For 12 crystals of space group Pm-3n, the formation energy, volume per atom and density were calculated with PBEsol. The calculations were performed with GPAW 26.7.0, and the results are collected in the table. Unlike the other columns, the mean atomic mass is not obtained from the calculations but from the formula of each crystal.

| crystal | mean atomic mass (u) | formation energy (eV/atom) | volume per atom (Å³) | density (g/cm³) |
|---|---|---|---|---|
| Zr3Hg | 119 | -0.2713 | 21.0 | 9.4 |
| Ta3Pb | 188 | 0.2176 | 18.7 | 16.6 |
| Nb3Hg | 120 | 0.0695 | 17.9 | 11.1 |
| Nb3Sb | 100 | -0.3524 | 17.9 | 9.3 |
| Nb3Al | 76 | -0.1872 | 17.0 | 7.5 |
| NbMo3 | 95 | 0.1232 | 16.1 | 9.8 |
| Ti3Au | 85 | -0.4097 | 16.1 | 8.8 |
| Ti3Ge | 54 | -0.4693 | 15.5 | 5.8 |
| Mo3Si | 79 | -0.3718 | 14.4 | 9.1 |
| V3Pt | 87 | -0.4330 | 13.5 | 10.7 |
| V3Ge | 56 | -0.3830 | 13.1 | 7.1 |
| V3Si | 45 | -0.5050 | 12.7 | 5.9 |

The mean atomic masses and volumes per atom in the table are broadly correlated: crystals with a higher mean atomic mass mostly show a larger volume per atom. One deviation from the trend is found when V3Pt is compared with Nb3Al: with a higher mean atomic mass (87 u against 76 u), V3Pt nevertheless has a volume per atom that is smaller (13.5 Å³ against 17.0 Å³). When the crystals are divided according to whether they contain vanadium, the mean volume per atom is 13.1 Å³ for the 3 that do and 17.2 Å³ for those that do not.